### Films that contain strontium and their surface energy, electron affinity and band gap

r2SCAN calculations performed in GPAW 26.7.0 provide the surface energy, electron affinity and band gap of the 12 films that contain strontium collected here.

| crystal | crystal structure | film | surface energy (J/m²) | electron affinity (eV) | band gap (eV) |
|---|---|---|---|---|---|
| SrZn2N2(11-20) | P-3m1 | 3.6 Å | 1.1 | 2.5 | 0.657 |
| SrGaSiH(11-20) | P3m1 | 8.3 Å | 0.9 | 3.3 | 0.777 |
| SrSe(110) | rock salt | 6.6 Å | 0.9 | 2.4 | 1.558 |
| SrCuSb(11-20) | P6_3/mmc | 8.9 Å | 0.8 | 2.7 | 1.055 |
| SrAl2GaAs(11-20) | P3m1 | 4.2 Å | 0.7 | 3.1 | 0.901 |
| SrSO3(010) | P2_1/m | 10.5 Å | 0.7 | 1.5 | 4.497 |
| Sr3P4(010) | Fdd2 | 8.6 Å | 0.6 | 2.0 | 1.254 |
| Sr3As4(010) | Fdd2 | 4.4 Å | 0.5 | 2.2 | 1.307 |
| SrHBr(100) | P4/nmm | 12.5 Å | 0.5 | 1.1 | 4.351 |
| SrF2(111) | fluorite | 16.6 Å | 0.4 | 0.9 | 7.240 |
| Sr2SeS(110) | P4/mmm | 15.5 Å | 0.4 | 1.9 | 2.843 |
| SrCaTe2(110) | P4/mmm | 12.9 Å | 0.3 | 2.6 | 2.240 |

Electron affinity and band gap are negatively correlated in this set: crystals whose electron affinity is larger mostly have a smaller band gap. SrCaTe2(110) and Sr3P4(010) run counter to this tendency. With 2.6 eV, SrCaTe2(110) has a larger electron affinity than Sr3P4(010) with 2.0 eV, but a larger band gap: 2.240 eV compared with 1.254 eV. SrCuSb(11-20) and SrZn2N2(11-20) form another such case. With 2.7 eV, SrCuSb(11-20) has a larger electron affinity than SrZn2N2(11-20) with 2.5 eV, but its band gap is larger, at 1.055 eV against 0.657 eV. The largest electron affinity in the table belongs to SrGaSiH(11-20) (3.3 eV), the smallest electron affinity to SrF2(111) (0.9 eV).